## Young's modulus and Poisson's ratio for a set of crystals that contain niobium

Below are the Young's modulus and Poisson's ratio of 13 crystals that contain niobium. All values come from PET-MAD-S 1.6 calculations run in UPET.

```
crystal     structure  Young's modulus (GPa)  Poisson's ratio
Nb2VC3           Immm                    392            0.241
TaNb3As2P2         Cm                    242            0.254
TaNbN2         P4/mmm                    204            0.373
Nb2GeSn         P-6m2                    153            0.323
TaNb2C3         P-6m2                    292            0.300
Nb4W3Mo            Pm                    169            0.328
TiNbMo2Si4       Pmm2                    194            0.306
TaNbP4             Cm                    227            0.228
NbMoN2           Pnnm                    470            0.235
HfNb2V2N5         R3m                    269            0.323
TiNb2CN2         Imm2                    353            0.286
TaNbSi2          R-3m                    172            0.314
Nb4CN3         Pmn2_1                    452            0.218
```

There is a tendency for a higher Poisson's ratio to come with a lower Young's modulus, with some exceptions. The trend does not hold for TiNb2CN2 and TaNbP4. The Poisson's ratio is 0.286 for TiNb2CN2 and 0.228 for TaNbP4, while the Young's modulus is 353 GPa for TiNb2CN2, which is higher than the 227 GPa of TaNbP4.

TaNbN2 is another exception: its Poisson's ratio is higher than that of Nb2GeSn (0.373 against 0.323), yet its Young's modulus is higher (204 GPa against 153 GPa). The 4 crystals that contain carbon have a mean Young's modulus of 372 GPa, compared with 233 GPa for the others. Of all the crystals listed, NbMoN2 has the highest Young's modulus at 470 GPa, while Nb2GeSn has the lowest at 153 GPa.